Table of maximum gap near the Fermi level, substitution energy and change in volume per atom for point defects in crystals that contain sulfur

This entry gives maximum gap near the Fermi level, substitution energy and change in volume per atom for 7 point defects in crystals that contain sulfur. The values come from PBE+D3(BJ) calculations in GPAW 26.7.0.

```
crystal   crystal structure                                                                 defect  max. gap near the Fermi level (eV)  substitution energy (eV)  change in volume (%)
HfS2              CdI2 type     Lu-doped, +3% biaxial strain in the (0001) plane, cell of 27 atoms                               1.024                      0.22                -1.748
WTeS                  P-3m1  As-doped, −2.25% biaxial strain in the (0001) plane, cell of 24 atoms                               0.227                      0.15                -1.506
WMoSe2S2               P3m1                                             Cl-doped, cell of 24 atoms                               0.417                      0.75                -0.835
MoS2               P6_3/mmc   Cl-doped, +3.6% biaxial strain in the (0001) plane, cell of 24 atoms                               0.270                      1.09                 0.044
Ga4Se3S                P3m1                                             Te-doped, cell of 32 atoms                               0.855                      0.70                 1.554
WMo3S8                P-6m2                                             Sb-doped, cell of 48 atoms                               0.248                      5.69                 1.597
Ga2SeS                 P3m1                                             Te-doped, cell of 32 atoms                               1.028                      0.95                 2.679
```

Change in volume per atom ranges from -1.748 % for Lu-doped HfS2 to 2.679 % for Te-doped Ga2SeS. Change in volume per atom and substitution energy tend to rise together. Where the change in volume per atom is larger, the substitution energy is mostly higher. As-doped WTeS goes against this: its change in volume per atom is larger than that of Lu-doped HfS2 (-1.506 % against -1.748 %), yet its substitution energy is lower (0.15 eV against 0.22 eV). The 3 crystals that contain selenium have a mean change in volume per atom of 1.133 %. The others have a mean change in volume per atom of -0.403 %.

Defects: neutral. Reference for exchanged atoms: the pure elements.